Computed values of density of states near the Fermi level, Fermi velocity and formation energy for crystals that contain tantalum

The table below lists the density of states near the Fermi level, Fermi velocity and formation energy of 12 crystals that contain tantalum, as calculated with PBE in GPAW.

```
crystal             DOS within 0.2 eV of the Fermi level (states/eV per atom)  mean Fermi velocity (×10⁵ m/s)  formation energy (eV/atom)
TaWGe2 (R-3m)                                                            0.85                            3.78                       0.498
TaWSi2 (R-3m)                                                            0.75                            4.51                       0.271
TiTa (R-3m)                                                              1.55                            4.01                       0.141
TiTa2 (P-3m1)                                                            1.70                            3.01                       0.047
TaW3 (R-3m)                                                              0.36                            7.44                      -0.071
TaAl3 (Cu3Au type)                                                       0.56                            5.63                      -0.151
TaAl2Ni (I-4m2)                                                          0.78                            3.22                      -0.221
TiTaAlCo (Pmmm)                                                          1.03                            3.32                      -0.227
TaAlCoCu (P4mm)                                                          0.66                            3.46                      -0.247
TaNbRu2 (P4/mmm)                                                         0.89                            3.96                      -0.271
TaVB2 (R-3m)                                                             0.25                            4.52                      -0.497
TiTaB2 (R-3m)                                                            0.37                            6.51                      -0.520
```

As a rule, those crystals whose Fermi velocity is higher have a density of states near the Fermi level that is lower. Not every pair follows the trend. TiTa, whose Fermi velocity is higher than that of TaAl2Ni (4.01 ×10⁵ m/s versus 3.22 ×10⁵ m/s), has a density of states near the Fermi level of 1.55 states/eV per atom, which is higher than the 0.78 states/eV per atom found for TaAl2Ni. Similarly, whereas TaNbRu2 has a higher Fermi velocity than TaAlCoCu (3.96 ×10⁵ m/s and 3.46 ×10⁵ m/s respectively), the density of states near the Fermi level of TaNbRu2 is higher than that of TaAlCoCu, with values of 0.89 states/eV per atom and 0.66 states/eV per atom. Although the Fermi velocity of TiTa (4.01 ×10⁵ m/s) is close to that of TaNbRu2 (3.96 ×10⁵ m/s), the two differ markedly in density of states near the Fermi level, with 1.55 states/eV per atom and 0.89 states/eV per atom. At the upper end of the range of Fermi velocities stands TaW3 with 7.44 ×10⁵ m/s, and at the lower end TiTa2 with 3.01 ×10⁵ m/s.